Table of Fermi velocity and bulk modulus for crystals that contain rhodium

For 9 crystals that contain rhodium, the table reports the Fermi velocity and bulk modulus as calculated with PBEsol in the unnamed code.

| crystal | structure | mean Fermi velocity (×10⁵ m/s) | bulk modulus (GPa) |
|---|---|---|---|
| NbAlRhW | P4mm | 3.010 | 216.84 |
| Co3Rh | Cu3Au type | 3.045 | 226.26 |
| TaCuRhRu | P4mm | 3.837 | 254.23 |
| AlCuRh2 | Pmm2 | 4.487 | 214.06 |
| Al2RhIr | P4/mmm | 4.601 | 229.51 |
| VRh3 | Cu3Au type | 4.916 | 287.61 |
| TaRh3 | Cu3Au type | 5.357 | 293.33 |
| RhMo | P4/mmm | 7.319 | 298.22 |
| PtRhSi | half-Heusler | 9.049 | 234.98 |

RhMo shows the highest bulk modulus in the table, at 298.22 GPa, while AlCuRh2 shows the lowest bulk modulus, at 214.06 GPa. The Fermi velocity and the bulk modulus mostly rise together: a higher Fermi velocity usually comes with a higher bulk modulus. Against the trend, the bulk modulus of AlCuRh2 is lower than that of Co3Rh, 214.06 GPa against 226.26 GPa, although its Fermi velocity is higher, 4.487 ×10⁵ m/s against 3.045 ×10⁵ m/s. Likewise, Al2RhIr has a higher Fermi velocity than TaCuRhRu (4.601 ×10⁵ m/s against 3.837 ×10⁵ m/s) and still a lower bulk modulus (229.51 GPa against 254.23 GPa). Among the crystals that contain aluminium, 3 in number, the bulk modulus averages 220.14 GPa. Among the rest it averages 265.77 GPa.